# Change in volume per atom, distance to the site's neighbours and substitution energy for hafnium-doped crystals

Set: 9 hafnium-doped crystals. Quantities: change in volume per atom, distance to the site's neighbours and substitution energy. Source: MACE-MPA-0 calculations in MACE.

| crystal | crystal structure | defect | change in volume (%) | mean distance to neighbours (Å) | substitution energy (eV) |
|---|---|---|---|---|---|
| ZrN | rock salt | Hf-doped, cell of 32 atoms | -0.302 | 2.2549 | -0.19 |
| Al2InP3 | Cm | Hf-doped, cell of 36 atoms | -0.465 | 2.5072 | -0.32 |
| ZrTiN2 | P4/mmm | Hf-doped, cell of 32 atoms | 1.007 | 2.2491 | -0.47 |
| La4Y2O9 | P3m1 | Hf-doped, cell of 45 atoms | 0.453 | 2.0300 | -0.04 |
| TaRe2 | I4/mmm | Hf-doped, cell of 27 atoms | 1.163 | 2.7937 | -1.00 |
| ZrSiC2 | P6_3mc | Hf-doped, +1% biaxial strain in the (0001) plane, cell of 32 atoms | 0.260 | 2.1166 | -0.38 |
| Al3In2AsP4 | Imm2 | Hf-doped, cell of 30 atoms | -0.346 | 2.5322 | -0.16 |
| Ti3WC4 | R-3m | Hf-doped, cell of 32 atoms | 1.679 | 2.2274 | 0.20 |
| TaMo4 | I4/m | Hf-doped, cell of 25 atoms | 0.589 | 2.8015 | 0.15 |

The substitution energy spans from -1.00 eV for Hf-doped TaRe2 to 0.20 eV for Hf-doped Ti3WC4. The distance to the site's neighbours and the substitution energy show no clear relation in this table.

All defects are taken as neutral. Defect energies refer to exchange of atoms with the pure elements.